## Elastic constant C13, mean nearest-neighbour distance and elastic constant C44 of crystals that contain lithium

The table below lists the elastic constant C13, mean nearest-neighbour distance and elastic constant C44 of 13 crystals that contain lithium, all calculated with PET-OMat-S in UPET.

| crystal | structure | C13 (GPa) | mean nearest-neighbour distance (Å) | C44 (GPa) |
|---|---|---|---|---|
| LiPdPt6 | P4/mmm | 161.17 | 2.736 | 91.36 |
| Li2HfMoO6 | R3 | 77.73 | 1.959 | 76.49 |
| Li4MoO4 | I4/m | 53.67 | 1.931 | 25.91 |
| LiCuS | P4_2/mmc | 52.58 | 2.414 | 38.35 |
| LiGd2ZnIn2 | P-6m2 | 32.28 | 2.962 | 26.94 |
| LiCdAgSiSe4 | I-4 | 30.38 | 2.434 | 18.38 |
| Li2ZnSi3 | P3m1 | 23.93 | 2.507 | 43.73 |
| SrLiGaP2 | I-4m2 | 23.91 | 2.633 | 12.17 |
| LiAgCl2 | P3m1 | 22.49 | 2.441 | 5.95 |
| KLiHfN2 | P-4m2 | 21.52 | 2.246 | 6.59 |
| Li2VSe2 | P-4m2 | 19.61 | 2.560 | 10.26 |
| NaLiGaH2 | I4mm | 17.91 | 1.914 | 19.38 |
| LiAlS2 | R3m | 16.42 | 2.242 | 13.32 |

The highest elastic constant C44 in the table belongs to LiPdPt6 (91.36 GPa), and the lowest to LiAgCl2 (5.95 GPa). In most cases, a crystal with a higher elastic constant C44 than another also has a higher elastic constant C13. Not every pair follows this pattern. Although LiAlS2 has a higher elastic constant C44 than LiAgCl2, 13.32 GPa versus 5.95 GPa, its elastic constant C13 of 16.42 GPa is lower than that of LiAgCl2, which is 22.49 GPa.

The calculations leave open whether all of these crystals can be made. Several exist, so far, only on paper.